### Crystals of space group P6_3mc: formation energy, elastic constant C13, elastic constant C11 and mean nearest-neighbour distance

We run UPET with PET-OMat-S on 11 crystals of space group P6_3mc and report their calculated formation energy, elastic constant C13, elastic constant C11 and mean nearest-neighbour distance in the table.

```
crystal,formation energy (eV/atom),C13 (GPa),C11 (GPa),mean nearest-neighbour distance (Å)
K6ZnTe4,-0.97,11,27,3.18
KSnAs,-0.40,12,49,2.95
CaAuSb,-0.82,26,115,2.90
LiMgSb,-0.49,14,66,2.86
LiYGe,-0.72,32,135,2.72
HfNiGe,-0.72,84,263,2.51
ScAuC,0.08,75,146,2.31
NbAlC2,0.08,114,270,2.04
MoGe2C3,0.53,89,300,2.00
VInC2,0.64,83,214,1.96
Si2PbC3,0.54,56,303,1.94
```

A higher formation energy tends to go with a smaller mean nearest-neighbour distance in this set. KSnAs and LiYGe run against this tendency: KSnAs has the higher formation energy of the two (-0.40 eV/atom against -0.72 eV/atom), yet its mean nearest-neighbour distance, 2.95 Å, is larger than that of LiYGe, 2.72 Å. At 0.64 eV/atom, the formation energy of VInC2 exceeds that of every other crystal here, and at -0.97 eV/atom, the formation energy of K6ZnTe4 falls below all the rest.